Calculations with PET-OMat-S in UPET provided the mean nearest-neighbour distance and shear modulus of the 9 crystals that contain lead collected in the following table. Unlike the other quantities, the mean atomic mass is determined by the formula alone and was not calculated.

```
crystal,mean nearest-neighbour distance (Å),shear modulus (GPa),mean atomic mass (u)
SiGePb (C2/m),2.53,21.45,103
Sr4Pb3 (I-43d),3.45,5.83,139
Fe3Co3Pb2C2 (P-4m2),2.11,64.10,78
VPbO4 (Cmmm),1.99,72.57,54
K2PbBi3 (R-3m),3.56,7.16,152
Si4Ge6SnPb (P1),2.46,36.99,73
SiGePb2C4 (P3m1),2.03,84.08,70
Si5Pb (P-1),2.41,39.88,58
Si3Pb3N8 (C2),1.83,57.40,58
```

The highest shear modulus in the table belongs to SiGePb2C4, with 84.08 GPa. The lowest shear modulus is that of Sr4Pb3, with 5.83 GPa. The shear modulus and the mean nearest-neighbour distance vary largely in opposite directions: a higher shear modulus usually coincides with a smaller mean nearest-neighbour distance. SiGePb2C4 and Si3Pb3N8 do not follow the tendency. The shear modulus is 84.08 GPa for SiGePb2C4 and 57.40 GPa for Si3Pb3N8, so higher for SiGePb2C4, while the mean nearest-neighbour distance of SiGePb2C4 (2.03 Å) is larger than that of Si3Pb3N8 (1.83 Å).